This section collects volume per atom, formation energy, shear modulus and maximum zone-centre phonon frequency without LO shift for 10 crystals of space group Immm. All values are my own PET-OMat-S results from UPET.

```
crystal     volume per atom (Å³)  formation energy (eV/atom)  shear modulus (GPa)  max. phonon at Γ, no LO shift (cm⁻¹)
Co2PtGe6                   16.22                     -0.1957                 28.0                                235.44
Zr2HfTi2N5                 11.13                     -1.7652                134.8                                574.33
Zr2Ti2VN5                  10.63                     -1.5792                129.6                                574.48
Zr3CN2                     12.45                     -1.5601                149.0                                564.58
NiCuAg2Sn2                 18.32                      0.0117                 15.4                                181.90
Ga4InN5                    10.49                      0.0610                106.4                                603.84
CoNi2Sn6                   20.32                     -0.1459                 29.4                                182.53
AlRu3                      13.75                     -0.1354                114.9                                390.07
Fe2CoPt                    12.75                     -0.0519                 56.6                                257.38
Sc2AlN3                    10.60                     -1.6402                146.5                                612.89
```

CoNi2Sn6 has the largest volume per atom in the table, at 20.32 Å³, and Ga4InN5 the smallest, at 10.49 Å³. I see a general tendency for the volume per atom to decrease as the maximum zone-centre phonon frequency without LO shift increases. CoNi2Sn6 and NiCuAg2Sn2 go against this: CoNi2Sn6 has the higher maximum zone-centre phonon frequency without LO shift of the two (182.53 cm⁻¹ against 181.90 cm⁻¹), yet its volume per atom is larger (20.32 Å³ against 18.32 Å³). The 5 crystals that contain nitrogen have a mean volume per atom of 11.06 Å³, against 16.27 Å³ for the others.